Listed here are 12 crystals that contain tellurium with their Fermi velocity and density of states near the Fermi level, calculated at the PBE level using CP2K 2026.2. The mean atomic mass in the table is not a result of the calculations but follows from the chemical formula.

\begin{tabular}{lrrrr}
\hline
crystal & structure & mean Fermi velocity (×10⁵ m/s) & DOS within 0.2 eV of the Fermi level (states/eV per atom) & mean atomic mass (u) \\
\hline
Ta2GeTe & Imm2 & 3.7 & 0.268 & 141 \\
MgHgTeSe & P4/mmm & 7.1 & 0.285 & 108 \\
CuSbTe2 & R3m & 3.6 & 0.375 & 110 \\
CrTe & rock salt & 7.4 & 0.388 & 90 \\
PdTeSe & P3m1 & 5.7 & 0.441 & 104 \\
AgInTe2 & P4/mmm & 7.4 & 0.480 & 119 \\
ScNbTe2 & P-3m1 & 2.7 & 0.495 & 98 \\
LuNbTe2 & P-3m1 & 3.0 & 0.495 & 131 \\
PdPtTe2 & P-3m1 & 5.6 & 0.528 & 139 \\
Mn2TeO & P3m1 & 3.1 & 0.543 & 63 \\
LuTe & rock salt & 7.9 & 0.583 & 151 \\
NiCuTe2 & P-3m1 & 6.0 & 0.607 & 94 \\
\hline
\end{tabular}

No clear trend links the densities of states near the Fermi level in the table to the mean atomic masses. The density of states near the Fermi level ranges from 0.268 states/eV per atom for Ta2GeTe to 0.607 states/eV per atom for NiCuTe2.